## Results for point defects in crystals that contain selenium: distance to the site's neighbours and change in volume per atom

This section turns to 13 point defects in crystals that contain selenium, whose distance to the site's neighbours and change in volume per atom were computed with PBEsol as implemented in VASP and are listed in the table that follows.

```
crystal     crystal structure                      defect  mean distance to neighbours (Å)  change in volume (%)
Cu3Se2                P-42_1m  In-doped, cell of 30 atoms                           2.6817                  2.98
MgHgSe2                P6_3mc  Br-doped, cell of 32 atoms                           2.9402                  2.28
Cd4TeSeS2                Pmm2  Cl-doped, cell of 32 atoms                           2.7722                  1.08
GeSn2Te2Se               P3m1  Bi-doped, cell of 24 atoms                           3.1694                  0.61
ZnHgSiSe4                 I-4  Al-doped, cell of 35 atoms                           2.4057                  0.38
ZnCdSeS                  Pmm2   P-doped, cell of 32 atoms                           2.3910                 -0.01
MgPbSeS                   R3m                    14.3% Cl                           2.9397                 -0.44
InCuSe2                 I-42d  Ge-doped, cell of 32 atoms                           2.5727                 -0.50
Rb2Pd3Se4                Fddd  Fe-doped, cell of 36 atoms                           2.3577                 -0.83
ZrHf3Se8                P-4m2                    12.5% Cl                           2.6896                 -2.04
Cr2CdSe4               spinel  Fe-doped, cell of 28 atoms                           2.4208                 -2.17
NaInSe2                  R-3m                      25% Ti                           2.6241                 -2.35
Ba3SeS2                 P-6m2                    8.33% La                           3.0059                 -2.40
```

Of all the crystals listed, In-doped Cu3Se2 shows the largest change in volume per atom (2.98 %), while the smallest change in volume per atom belongs to Ba3SeS2 with 8.33% La (-2.40 %). For the crystals considered here, knowing the distance to the site's neighbours says little about the change in volume per atom, as no consistent relation between them can be seen. A close match in distance to the site's neighbours does not guarantee a similar change in volume per atom: P-doped ZnCdSeS and Fe-doped Cr2CdSe4, with 2.3910 Å and 2.4208 Å, have a change in volume per atom of -0.01 % and -2.17 % respectively.